Table of formation energy, density and volume per atom for crystals of space group Cmmm that contain tellurium

Below are 11 crystals of space group Cmmm that contain tellurium. For each one, VASP calculations at the PBEsol level give the formation energy, density and volume per atom shown.

\begin{tabular}{lrrr}
\hline
crystal & formation energy (eV/atom) & density (g/cm³) & volume per atom (Å³) \\
\hline
CdSn2Pb3TeSe5 & -0.445 & 7.5 & 27.601 \\
NbTeO & -1.286 & 7.2 & 18.185 \\
Mg3ZnTe4 & -0.634 & 5.3 & 25.296 \\
Al4TeSeO4 & -1.845 & 4.9 & 12.918 \\
Hg4TeSe3 & -0.085 & 10.1 & 23.973 \\
NbVTe4 & -0.226 & 6.9 & 26.102 \\
TiTeO4 & -1.990 & 5.5 & 12.153 \\
MoTe2O9 & -1.235 & 4.7 & 14.607 \\
ZrSnTe4 & -0.300 & 5.9 & 33.547 \\
Ga2Tl2Te3Se & -0.372 & 7.3 & 28.533 \\
W2Te3O3 & -0.843 & 7.2 & 23.122 \\
\hline
\end{tabular}

Of all entries, ZrSnTe4 shows the largest volume per atom (33.547 Å³) and TiTeO4 the smallest (12.153 Å³). As the formation energy rises, the volume per atom tends to rise too. The tendency breaks for Hg4TeSe3 and CdSn2Pb3TeSe5. With -0.085 eV/atom against -0.445 eV/atom, the formation energy of Hg4TeSe3 is higher, yet its volume per atom (23.973 Å³) is smaller than that of CdSn2Pb3TeSe5 (27.601 Å³). Compare NbVTe4 and Ga2Tl2Te3Se as well. Of the two, NbVTe4 shows the higher formation energy, -0.226 eV/atom against -0.372 eV/atom, and still its volume per atom of 26.102 Å³ is smaller than the 28.533 Å³ of Ga2Tl2Te3Se. Averaged over the 5 crystals that contain oxygen, the volume per atom comes to 16.197 Å³. The other crystals give a mean of 27.509 Å³.